Results for point defects in crystals that contain nitrogen: maximum gap near the Fermi level and maximum atomic spin moment

For this table we calculated the maximum gap near the Fermi level and maximum atomic spin moment of 10 point defects in crystals that contain nitrogen, using LDA as implemented in GPAW 26.7.0. The structures used here were relaxed beforehand with PBE.

| crystal | crystal structure | defect | max. gap near the Fermi level (eV) | max. spin moment of an atom (μB) |
|---|---|---|---|---|
| Al5GaN6 | P31m | 16.7% C | 3.033 | 0.2 |
| LiH2N | I-4 | Li vacancy (4-fold site), cell of 31 atoms | 2.868 | 0.1 |
| AlN | wurtzite | Sn-doped, cell of 36 atoms | 2.847 | 0.1 |
| AlBN2 | P-4m2 | Pb-doped, cell of 32 atoms | 2.178 | 0.1 |
| AlGa2N3 | P3m1 | Al vacancy (site 1 of 2), cell of 35 atoms | 1.627 | 0.2 |
| Si3Ge3N8 | P-6 | 6.25% C | 1.589 | 0.2 |
| Si5GeN8 | I-4 | N vacancy (next to 1 Ge and 2 Si), cell of 27 atoms | 1.310 | 0.2 |
| AlGaB4N6 | P3m1 | Pb-doped, cell of 48 atoms | 1.078 | 0.2 |
| Ge3N4 | P6_3/m | Ge vacancy, cell of 27 atoms | 1.066 | 0.3 |
| ScGa2N3 | P6_3mc | 25% Cd | 0.498 | 0.3 |

- Of all entries, ScGa2N3 with 25% Cd has the smallest maximum gap near the Fermi level and Al5GaN6 with 16.7% C the largest, at 0.498 eV and 3.033 eV respectively.
- Looking at maximum atomic spin moment and maximum gap near the Fermi level side by side, most crystals with a larger maximum atomic spin moment show a smaller maximum gap near the Fermi level.
- An example that goes the other way: the maximum atomic spin moment of Al5GaN6 with 16.7% C (0.2 μB) is larger than that of Pb-doped AlBN2 (0.1 μB), and still Al5GaN6 with 16.7% C has a larger maximum gap near the Fermi level, 3.033 eV compared with 2.178 eV.